The table below lists the surface energy and mean nearest-neighbour distance of 18 films with (010) faces, calculated with PBE in GPAW.

```
crystal,crystal structure,film,surface energy (J/m²),mean nearest-neighbour distance (Å)
AgBiS(010),Pnma,4.4 Å,0.2,2.458
SiGe2C3(010),Cm,9.6 Å,1.1,1.739
Al3Ag(010),C2/m,4.4 Å,0.9,2.772
GeSnS2(010),Cm,4.0 Å,0.1,2.500
HfTiSiC(010),Pmc2_1,14.4 Å,1.9,2.252
Ta3Nb(010),Cmmm,4.7 Å,2.3,2.708
BaSeS(010),Cc,4.9 Å,0.4,2.523
Al2In2BP5(010),Cm,3.8 Å,0.5,2.189
Mo2C(010),Pbcn,6.1 Å,3.0,2.074
AlGaInAs3(010),Imm2,8.3 Å,0.6,2.508
Ba2AlAs(010),Amm2,5.1 Å,0.6,2.951
CuAsS(010),Pnma,5.7 Å,0.4,2.222
Ni2SiGe(010),Pmc2_1,5.7 Å,1.9,2.284
PtIrGe2(010),Pmc2_1,6.3 Å,1.6,2.440
Ge5Te3SeS(010),Cm,6.2 Å,0.3,2.573
FeCo(010),Cmmm,8.1 Å,2.3,2.420
TaW(010),Cmmm,13.8 Å,2.7,2.764
Ge2SnTe3(010),Cm,6.5 Å,0.3,2.767
```

Among the crystals in the table, Mo2C(010) has the highest surface energy, at 3.0 J/m², and GeSnS2(010) has the lowest surface energy, at 0.1 J/m². The data do not indicate a systematic dependence of the surface energy on the mean nearest-neighbour distance. A comparison of AgBiS(010) and PtIrGe2(010) shows that a nearly equal mean nearest-neighbour distance (2.458 Å, 2.440 Å) can go with a clearly different surface energy (0.2 J/m², 1.6 J/m²).